On the defect formation energy and outward shift of the neighbours of point defects in crystals that contain indium

This table holds calculated defect formation energy and outward shift of the neighbours for 13 point defects in crystals that contain indium, obtained with PBEsol in the unnamed plane-wave code.

```
crystal      crystal structure                                              defect  defect formation energy (eV)  mean outward shift of neighbours (Å)
Al2GaInO6                   R3   In-on-Al antisite (site 1 of 2), cell of 40 atoms                         4.708                                  0.16
Zn3AlInO6                  R3m           O vacancy (site 3 of 6), cell of 32 atoms                         4.446                                 -0.14
LaInO                   P4/nmm                 In-on-La antisite, cell of 24 atoms                         4.186                                 -0.03
Ga7InAs8                    Cm          Ga vacancy (site 6 of 7), cell of 31 atoms                         3.001                                 -0.27
Ga3In4As7                  R3m          In vacancy (site 2 of 4), cell of 41 atoms                         2.878                                 -0.44
GaInTe2                      –  Te vacancy (next to 3 Ga), sheet, cell of 35 atoms                         2.730                                 -0.35
GaInO3                      Cm           O vacancy (site 2 of 6), cell of 29 atoms                         2.598                                 -0.31
GaIn3P4                   Amm2                  P-on-Ga antisite, cell of 32 atoms                         2.358                                  0.01
AlIn6As7                 I-4m2   As-on-In antisite (site 2 of 3), cell of 28 atoms                         1.678                                 -0.03
GaIn3N4                    R3m           N vacancy (site 1 of 4), cell of 31 atoms                         1.329                                 -0.07
In2Ag9Sn                  Cmmm                        In vacancy, cell of 23 atoms                         1.121                                 -0.05
Ga2In4As3P3                 Cm   Ga-on-In antisite (site 4 of 4), cell of 36 atoms                        -0.353                                 -0.14
Sc3In2N5                  Immm                 Sc-on-In antisite, cell of 30 atoms                        -4.503                                 -0.05
```

The outward shift of the neighbours and the defect formation energy did not appear to be related in any clear way here. All defects were treated as neutral, with energies referred to exchange of atoms with the pure elements.